## Calculated distance to the site's neighbours, density of states near the Fermi level and maximum atomic spin moment of point defects in crystals that contain carbon

Here we collect calculated values of the distance to the site's neighbours, density of states near the Fermi level and maximum atomic spin moment for 13 point defects in crystals that contain carbon. Every value comes from PBEsol calculations run in the unnamed plane-wave code.

```
crystal    crystal structure                      defect  mean distance to neighbours (Å)  DOS within 0.4 eV of the Fermi level (states/eV per atom)  max. spin moment of an atom (μB)
FeAg3C6N6              P-31m   B-doped, cell of 32 atoms                           1.2878                                                        0.3                               0.6
Al2Fe6C               P4/mmm  Mn-doped, cell of 36 atoms                           1.8863                                                        0.8                               2.2
Fe3C                    Pnma  Mn-doped, cell of 32 atoms                           1.9583                                                        1.0                               1.7
Ti8C5                   R-3m  Mn-doped, cell of 26 atoms                           1.9673                                                        0.5                               1.3
Mo2C                   P-31m  Mn-doped, cell of 27 atoms                           2.0034                                                        0.7                               2.0
Ta2Nb2C3                 R3m  Mn-doped, cell of 28 atoms                           2.0242                                                        0.4                               2.1
Hf3GaC                  Cmcm                    16.7% Mn                           2.0545                                                        0.6                               2.3
NbC                rock salt  Mn-doped, cell of 32 atoms                           2.1602                                                        0.4                               2.3
NbVC2                  P-6m2   N-doped, cell of 36 atoms                           2.1686                                                        0.8                               0.2
Nb5C2N3                P-6m2                      20% Ti                           2.1910                                                        0.5                               0.2
Hf5VC2N4                  Cm  Ti-doped, cell of 36 atoms                           2.2025                                                        0.3                               0.9
Hf3TaC4               P4/mmm  Mn-doped, cell of 32 atoms                           2.2511                                                        0.2                               2.4
MnCoTeC               Pmn2_1  As-doped, cell of 32 atoms                           2.4183                                                        0.7                               2.3
```

With distances to the site's neighbours of 2.1602 Å and 2.2025 Å, Mn-doped NbC and Ti-doped Hf5VC2N4 are close in this respect, yet the maximum atomic spin moment is 2.3 μB for the one and 0.9 μB for the other. The distance to the site's neighbours and the maximum atomic spin moment show no obvious connection across these crystals. Averaged over the 3 crystals that contain nitrogen, the maximum atomic spin moment is 0.6 μB. For the remaining crystals it is 1.9 μB.